This covers 12 point defects in crystals that contain sulfur. The change in volume per atom, distance to the site's neighbours and substitution energy in the table were all obtained from SevenNet-l3i5+D3(BJ) calculations in SevenNet.

| crystal | crystal structure | defect | change in volume (%) | mean distance to neighbours (Å) | substitution energy (eV) |
|---|---|---|---|---|---|
| PtSnSeS3 | Pm | V-doped, cell of 24 atoms | -3.674 | 2.4097 | -0.949 |
| Ag3SbS3 | R3c | Pb-doped, cell of 28 atoms | -0.919 | 2.7271 | -0.215 |
| SnSeS | P3m1 | As-doped, cell of 27 atoms | -0.877 | 2.7108 | 1.276 |
| WMoTe2S2 | P3m1 | Sb-doped, cell of 24 atoms | -0.210 | 2.7511 | 0.260 |
| Al4TeSe2S | P3m1 | Bi-doped, cell of 32 atoms | -0.175 | 2.7284 | 2.323 |
| GaIn3S4 | P3m1 | Cd-doped, cell of 32 atoms | -0.092 | 2.5992 | 0.717 |
| Mg6SeS5 | P3m1 | As-doped, cell of 48 atoms | -0.014 | 2.4531 | 2.151 |
| Ga3InSe2S2 | P3m1 | As-doped, cell of 32 atoms | 0.032 | 2.4066 | 1.292 |
| GaCo3SnS2 | R-3m | Zn-doped, cell of 28 atoms | 0.072 | 2.6660 | 0.582 |
| Ga3InS4 | P3m1 | Cl-doped, cell of 32 atoms | 0.073 | 2.6473 | -0.588 |
| Bi4Te3S3 | R3m | Se-doped, cell of 30 atoms | 0.689 | 3.0413 | 0.198 |
| Hf2Se3S | P3m1 | I-doped, cell of 24 atoms | 3.390 | 2.9283 | 0.589 |

Of all the crystals listed, Bi-doped Al4TeSe2S has the highest substitution energy and V-doped PtSnSeS3 the lowest substitution energy: 2.323 eV and -0.949 eV, respectively. There's no clear trend linking the change in volume per atom to the substitution energy among these crystals. Zn-doped GaCo3SnS2 and I-doped Hf2Se3S are practically tied on substitution energy (0.582 eV vs. 0.589 eV), while the change in volume per atom differs clearly (0.072 % vs. 3.390 %).